Surface energy and mean nearest-neighbour distance of films with (11-20) faces

Below, surface energy and mean nearest-neighbour distance for 9 films with (11-20) faces. All of it was calculated in UPET at the PET-OMAD-S level.

\begin{tabular}{lrrrr}
\hline
crystal & crystal structure & film & surface energy (J/m²) & mean nearest-neighbour distance (Å) \\
\hline
AuSn(11-20) & NiAs type & 8.6 Å & 0.78 & 2.7857 \\
InAg(11-20) & P3m1 & 9.4 Å & 0.54 & 2.7828 \\
HfNb2(11-20) & P-3m1 & 7.1 Å & 1.84 & 2.7681 \\
GaTlAsP(11-20) & P3m1 & 4.1 Å & 0.37 & 2.3967 \\
SiGe5C2(11-20) & P3m1 & 7.2 Å & 0.77 & 2.1117 \\
CdSnO3(11-20) & R-3 & 5.5 Å & 1.08 & 2.0533 \\
ScInN2(11-20) & P3m1 & 3.5 Å & 1.39 & 2.0172 \\
TiCrC2(11-20) & R-3m & 5.9 Å & 2.94 & 1.9367 \\
GaBSbN(11-20) & P3m1 & 5.2 Å & 0.42 & 1.7652 \\
\hline
\end{tabular}

Plot mean nearest-neighbour distance against surface energy for this set and you get a scatter without an obvious trend.